Crystals that contain sulfur: density, mean nearest-neighbour distance and band gap

For 8 crystals that contain sulfur we calculated density, mean nearest-neighbour distance and band gap with PBEsol, using VASP 6.6.1, and collected the results in the table.

| crystal | density (g/cm³) | mean nearest-neighbour distance (Å) | band gap (eV) |
|---|---|---|---|
| Cd3HgTe3S (P3m1) | 6.201 | 2.705 | 0.0 |
| Ge3SnSe3S (Pmm2) | 5.605 | 2.669 | 0.0 |
| InGeSbS4 (I-4m2) | 4.773 | 2.578 | 0.0 |
| Cd4Te2SeS (I-42m) | 5.613 | 2.629 | 0.4 |
| LiNbS3 (R-3) | 3.446 | 2.368 | 0.9 |
| Mg6Cd2Se3S5 (P3m1) | 3.271 | 2.483 | 1.3 |
| Zn2GaAgS4 (I-42m) | 4.519 | 2.318 | 1.5 |
| NaAlAgBS4 (I-4) | 3.258 | 2.146 | 2.2 |

There is a tendency for the band gap to be smaller in crystals whose mean nearest-neighbour distance is larger. The tendency does not hold for Cd4Te2SeS and InGeSbS4. The mean nearest-neighbour distance of Cd4Te2SeS is larger, at 2.629 Å against 2.578 Å, but its band gap is larger: 0.4 eV against 0.0 eV.